We calculated the formation energy, mean nearest-neighbour distance and density of 15 crystals of three elements. The method was PBEsol. The calculations ran in VASP. Unlike the other values, the mean atomic mass is fixed by the formula.

| crystal | mean atomic mass (u) | formation energy (eV/atom) | mean nearest-neighbour distance (Å) | density (g/cm³) |
|---|---|---|---|---|
| HfCuSn (P6_3/mmc) | 120.25 | -0.3255 | 2.70 | 11.25 |
| KIn6Ag4 (P-6m2) | 105.41 | -0.0976 | 2.92 | 7.55 |
| ZrTaGe2 (Pmm2) | 104.36 | -0.3585 | 2.77 | 9.81 |
| CaCuBi (Pnma) | 104.20 | -0.4954 | 2.84 | 7.50 |
| ZrRu2Sn (Heusler) | 103.02 | -0.6005 | 2.77 | 10.45 |
| GeP2Te4 (I-4m2) | 92.14 | 0.1603 | 2.77 | 6.02 |
| Nb3W2Si3 (P6_3/mcm) | 91.33 | -0.4951 | 2.57 | 9.95 |
| HfVB2 (Pmc2_1) | 62.76 | -0.7753 | 2.06 | 9.61 |
| Si2GeSn (P31m) | 61.88 | 0.0833 | 2.43 | 4.30 |
| Al3Cu2Rh (Fmm2) | 51.82 | -0.3058 | 2.42 | 6.31 |
| HfNb3O8 (C222) | 48.77 | -2.8083 | 2.01 | 6.63 |
| SrZrO3 (I4/mcm) | 45.37 | -3.4058 | 2.19 | 5.48 |
| YScN2 (C2) | 40.47 | -1.9307 | 2.28 | 5.26 |
| AlB4P5 (Cm) | 22.51 | -0.3177 | 2.00 | 2.86 |
| BeB12C2 (R-3m) | 10.85 | -0.0361 | 1.63 | 2.44 |

The largest mean nearest-neighbour distance in the table belongs to KIn6Ag4, at 2.92 Å. The smallest belongs to BeB12C2, at 1.63 Å. The mean atomic mass and the mean nearest-neighbour distance tend to rise together. There may be exceptions. Not every pair follows the trend. For HfCuSn, the mean atomic mass is 120.25 u and the mean nearest-neighbour distance is 2.70 Å. For CaCuBi, they are 104.20 u and 2.84 Å. So HfCuSn has the higher mean atomic mass but the smaller mean nearest-neighbour distance. HfVB2 and Al3Cu2Rh also depart from the tendency: HfVB2 has the higher mean atomic mass (62.76 u against 51.82 u), yet its mean nearest-neighbour distance is smaller (2.06 Å against 2.42 Å).